# Table of minimum direct gaps for crystals that contain aluminium

For 10 crystals that contain aluminium, the minimum direct gaps were calculated with r2SCANh using VASP. The results are given in the table below. Prior to these calculations, the structures were relaxed with PBE. Unlike the other columns, the mean atomic mass was derived from the chemical formula rather than from the calculations.

| crystal | structure | mean atomic mass (u) | minimum direct gap (eV) |
|---|---|---|---|
| AlF3 | R-3c | 21 | 9.5 |
| Sc2AlGaO6 | R3 | 28 | 6.0 |
| MgZrAl2O6 | R32 | 27 | 5.2 |
| AlH3 | R-3c | 8 | 3.5 |
| Al2GaP3 | P3m1 | 36 | 3.0 |
| YScAlN3 | P3m1 | 34 | 2.6 |
| ScAlN2 | P4/mmm | 25 | 1.8 |
| AlIn3N4 | Cmmm | 53 | 1.4 |
| Al2GaSb3 | P3m1 | 81 | 1.2 |
| AlGa2Sb3 | P6_3mc | 89 | 0.8 |

When the crystals were compared pairwise, the one with the higher mean atomic mass usually had the smaller minimum direct gap. Compared with AlH3, Sc2AlGaO6 had a higher mean atomic mass (28 u against 8 u) but a larger minimum direct gap (6.0 eV against 3.5 eV), contrary to the trend.

A further exception was found for Al2GaP3 and ScAlN2. Although the mean atomic mass of Al2GaP3 was higher (36 u vs. 25 u), its minimum direct gap of 3.0 eV was larger than the 1.8 eV of ScAlN2. With 9.5 eV, AlF3 showed the largest minimum direct gap of all entries. At the other end, the minimum direct gap of AlGa2Sb3 was 0.8 eV.